This table collects calculated values of band gap, lattice parameter a and density for 12 crystals of space group C222 that contain sulfur. The calculations used PBE as implemented in GPAW 26.7.0. The mean atomic mass is not a result of the calculations. It follows directly from the formula.

| crystal | band gap (eV) | mean atomic mass (u) | a (Å) | density (g/cm³) |
|---|---|---|---|---|
| Ge2BiSb3S8 | 0.0 | 69.7 | 7.80 | 4.841 |
| Ga3Ge2BiS8 | 0.0 | 58.6 | 7.52 | 4.700 |
| Ga3InGe2S8 | 0.0 | 51.8 | 7.45 | 4.322 |
| ScGa3Ge2S8 | 0.0 | 46.8 | 7.40 | 3.955 |
| Zr2HfNbS8 | 0.0 | 59.2 | 7.13 | 4.325 |
| Zr2HfGeS8 | 0.5 | 57.5 | 7.10 | 3.906 |
| Zr2HfTiS8 | 0.2 | 55.4 | 7.09 | 3.958 |
| ZrHfSn2S8 | 1.0 | 63.6 | 7.07 | 4.024 |
| HfTi2SnS8 | 0.3 | 54.1 | 7.05 | 3.786 |
| Si2GeS6 | 1.3 | 35.7 | 6.52 | 2.111 |
| RbKMg4As2S2 | 1.0 | 43.6 | 6.51 | 2.372 |
| MgZn4CdSe2S4 | 1.6 | 57.0 | 5.64 | 4.183 |

- On the whole, the crystals with the larger lattice parameter a are those with the smaller band gap.
- One exception is Zr2HfGeS8. Its lattice parameter a of 7.10 Å exceeds the 7.09 Å of Zr2HfTiS8, but its band gap (0.5 eV) is larger than that of Zr2HfTiS8 (0.2 eV).
- The lattice parameter a ranges from 5.64 Å for MgZn4CdSe2S4 to 7.80 Å for Ge2BiSb3S8.
- With a lattice parameter a of 7.07 Å, ZrHfSn2S8 is close to HfTi2SnS8 at 7.05 Å. Its band gap of 1.0 eV, however, lies well apart from the 0.3 eV of HfTi2SnS8.

These calculations say nothing about whether every crystal listed can be made. A few exist only on paper.